## Calculated change in volume per atom and distance to the site's neighbours of point defects in crystals that contain calcium

The following table holds calculated values. It gives the change in volume per atom and distance to the site's neighbours for 7 point defects in crystals that contain calcium. The calculations used SevenNet-0+D3(BJ) in SevenNet.

| crystal | crystal structure | defect | change in volume (%) | mean distance to neighbours (Å) |
|---|---|---|---|---|
| CaMg2As2 | P-3m1 | Se-doped, cell of 30 atoms | -0.4 | 2.856 |
| SrCaTi2O6 | Cmcm | 25% Fe | -0.4 | 1.963 |
| CaMgSi2O6 | C2/c | Cu-doped, cell of 40 atoms | 0.1 | 2.099 |
| Ca4Al6O13 | I-43m | 3.85% N | 0.5 | 1.825 |
| Ca2SnO4 | Pbam | C-doped, cell of 56 atoms | 0.8 | 2.067 |
| CaSeO4 | I4_1/a | N-doped, cell of 24 atoms | 0.8 | 1.750 |
| CaH2O2 | P-3m1 | P-doped, cell of 30 atoms | 7.9 | 1.481 |

Where the change in volume per atom is larger, the distance to the site's neighbours is usually smaller. Cu-doped CaMgSi2O6 and SrCaTi2O6 with 25% Fe form an exception. Cu-doped CaMgSi2O6 has the larger change in volume per atom of the two, with 0.1 % against -0.4 %. Its distance to the site's neighbours, however, is larger, with 2.099 Å against 1.963 Å.